## Crystals that contain aluminium: calculated band gap and formation energy

For 11 crystals that contain aluminium, the table reports band gap and formation energy as obtained from calculations with r2SCAN+D3(BJ). These calculations were carried out in GPAW 26.7.0. The mean atomic mass requires no calculation beyond the formula of each crystal.

```json
[
  {"crystal": "BaAl2C2 (P-3m1)", "band gap (eV)": 0.00, "mean atomic mass (u)": 43.1, "formation energy (eV/atom)": -0.11},
  {"crystal": "Al3B5P8 (P3m1)", "band gap (eV)": 0.00, "mean atomic mass (u)": 23.9, "formation energy (eV/atom)": 0.02},
  {"crystal": "AlB7As8 (Fmm2)", "band gap (eV)": 0.66, "mean atomic mass (u)": 43.9, "formation energy (eV/atom)": 0.39},
  {"crystal": "AlInTe2 (P-6m2)", "band gap (eV)": 1.01, "mean atomic mass (u)": 99.3, "formation energy (eV/atom)": -0.43},
  {"crystal": "Al2TeSe (P6_3mc)", "band gap (eV)": 1.26, "mean atomic mass (u)": 65.1, "formation energy (eV/atom)": -0.59},
  {"crystal": "Al2GaSbAs2 (I-4m2)", "band gap (eV)": 1.41, "mean atomic mass (u)": 65.9, "formation energy (eV/atom)": -0.39},
  {"crystal": "Al2SeS (R3m)", "band gap (eV)": 1.65, "mean atomic mass (u)": 41.2, "formation energy (eV/atom)": -0.93},
  {"crystal": "Al2Ga4Se3S3 (Cm)", "band gap (eV)": 1.74, "mean atomic mass (u)": 55.5, "formation energy (eV/atom)": -0.83},
  {"crystal": "AlP (zinc blende)", "band gap (eV)": 1.92, "mean atomic mass (u)": 29.0, "formation energy (eV/atom)": -0.74},
  {"crystal": "AlPS4 (P-42c)", "band gap (eV)": 2.91, "mean atomic mass (u)": 31.0, "formation energy (eV/atom)": -0.76},
  {"crystal": "Al2Ge4O11 (P-1)", "band gap (eV)": 2.97, "mean atomic mass (u)": 30.6, "formation energy (eV/atom)": -2.17}
]
```

Of the crystals listed, AlB7As8 has the highest formation energy, at 0.39 eV/atom. The lowest formation energy belongs to Al2Ge4O11, at −2.17 eV/atom. Crystals with a higher formation energy tend to have a smaller band gap. The trend does not hold for AlP relative to Al2SeS. The formation energy is higher for AlP (−0.74 eV/atom) than for Al2SeS (−0.93 eV/atom). The band gap of AlP (1.92 eV) is nonetheless larger than that of Al2SeS (1.65 eV).